Computed defect formation energy, maximum atomic spin moment and maximum gap near the Fermi level for manganese vacancies

All entries in the table come from PBEsol calculations in VASP and give the defect formation energy, maximum atomic spin moment and maximum gap near the Fermi level of 12 manganese vacancies.

```
crystal    crystal structure                                      defect  defect formation energy (eV)  max. spin moment of an atom (μB)  max. gap near the Fermi level (eV)
Cs2MnF6                Fm-3m                Mn vacancy, cell of 35 atoms                         14.43                             2.703                                 1.7
Li2MnF4                 Cmmm                Mn vacancy, cell of 27 atoms                          2.58                             4.134                                 1.0
MgMn3Te4               P-4m2  Mn vacancy (site 1 of 2), cell of 31 atoms                          1.13                             4.065                                 0.7
Y2Mn2O7                Fd-3m                Mn vacancy, cell of 43 atoms                          9.86                             2.689                                 0.6
Rb2MnTe2                Ibam                Mn vacancy, cell of 29 atoms                          0.73                             4.110                                 0.6
NaMnO2                   P-1                Mn vacancy, cell of 23 atoms                          2.96                             3.408                                 0.5
BaMnO3                P6_3mc                Mn vacancy, cell of 29 atoms                          4.99                             2.576                                 0.4
BaSrMn2O6           P6_3/mmc                Mn vacancy, cell of 39 atoms                          5.85                             2.536                                 0.4
MnZnTe2                P-4m2                Mn vacancy, cell of 31 atoms                          1.09                             4.045                                 0.4
LiMnO2                  Fddd                Mn vacancy, cell of 31 atoms                          1.97                             3.490                                 0.3
V2Mn2O7                 C2/m                Mn vacancy, cell of 32 atoms                          1.74                             4.036                                 0.2
MnCdS2                   R3m                Mn vacancy, cell of 27 atoms                          1.37                             4.069                                 0.2
```

In most cases, the higher the defect formation energy, the smaller the maximum atomic spin moment. Exceptions exist. One is the Mn vacancy in Li2MnF4, whose defect formation energy of 2.58 eV is higher than the 1.09 eV of the Mn vacancy in MnZnTe2, while its maximum atomic spin moment of 4.134 μB is larger than the 4.045 μB of the Mn vacancy in MnZnTe2. The defect formation energy is highest for the Mn vacancy in Cs2MnF6, at 14.43 eV, and lowest for the Mn vacancy in Rb2MnTe2, at 0.73 eV. The mean defect formation energy is 0.98 eV among the 3 crystals that contain tellurium and 5.08 eV among the rest.

All defects are treated as neutral. Their energies are given for exchange of atoms with the pure elements.